### A table of formation energy, volume per atom and band gap for crystals that contain scandium

Take 11 crystals that contain scandium. Their formation energy, volume per atom and band gap were worked out with PBEsol in VASP 6.6.1, and that is what the table shows.

```
crystal       structure  formation energy (eV/atom)  volume per atom (Å³)  band gap (eV)
MgSc2GeO6        P2_1/c                       -2.93                  9.97            4.4
YScTaNbO8            P2                       -3.27                 11.98            3.7
Sc3Ga3WO12           R3                       -2.64                 10.80            3.3
LaSc2InO6           R32                       -3.04                 12.69            2.2
ScAlInN3           Imm2                       -0.98                 10.78            1.9
ScGa2InN4          P2/m                       -0.53                 10.65            0.8
LaScCu2Te2O2       P4mm                       -1.79                 18.09            0.4
Sc2V              P-6m2                        0.26                 19.10            0.0
Y2Sc3AlN6          P3m1                       -1.80                 11.73            0.0
CaScSi           P4/nmm                       -0.53                 24.05            0.0
ScAgSi            P-62m                       -0.62                 17.15            0.0
```

On the whole, the higher the formation energy, the smaller the band gap, as a rule rather than without fail. An exception is ScGa2InN4: its formation energy is higher than that of Y2Sc3AlN6 (-0.53 eV/atom against -1.80 eV/atom), yet its band gap is larger (0.8 eV against 0.0 eV). Sc2V comes out with the highest formation energy in the table, 0.26 eV/atom, while YScTaNbO8 has the lowest, -3.27 eV/atom.